### Values of elastic constant C13, elastic constant C12 and heat capacity at 300 K in a set of crystals that contain lead

All entries in the table come from PBEsol calculations in VASP and give the elastic constant C13, elastic constant C12 and heat capacity at 300 K of 12 crystals that contain lead.

```
crystal	structure	C13 (GPa)	C12 (GPa)	isobaric heat capacity at 300 K (J/(K·mol of atoms))
MgPbSe2	R-3m	44	36.6	24.85
CdPbSe2	R-3m	49	45.8	25.34
PbBrF	P4/nmm	39	43.9	25.46
SnPbTe2	R-3m	35	18.7	25.49
CdPbTeSe	R3m	44	40.5	25.53
SnPbTeSe	R3m	39	23.8	25.47
CdPb3Te4	R-3m	38	33.7	25.57
PbTiO3	P4mm	75	104.2	20.36
MgPb2S3	P-3m1	50	42.3	24.55
PbSnS2	R-3m	47	30.4	25.20
CdPb2S3	P-3m1	53	51.3	24.93
SnPbSe2	R-3m	43	26.4	25.42
```

Values of heat capacity at 300 K range from 20.36 J/(K·mol of atoms) for PbTiO3 to 25.57 J/(K·mol of atoms) for CdPb3Te4. The heat capacity at 300 K is usually lower where the elastic constant C13 is higher. Exceptions exist. One is CdPbTeSe, whose elastic constant C13 of 44 GPa is higher than the 39 GPa of PbBrF, while its heat capacity at 300 K of 25.53 J/(K·mol of atoms) is higher than the 25.46 J/(K·mol of atoms) of PbBrF. CdPbSe2 and MgPbSe2 likewise deviate from the trend. With 49 GPa, the elastic constant C13 of CdPbSe2 is higher than the 44 GPa of MgPbSe2, but the heat capacity at 300 K of CdPbSe2 is higher: 25.34 J/(K·mol of atoms) against 24.85 J/(K·mol of atoms).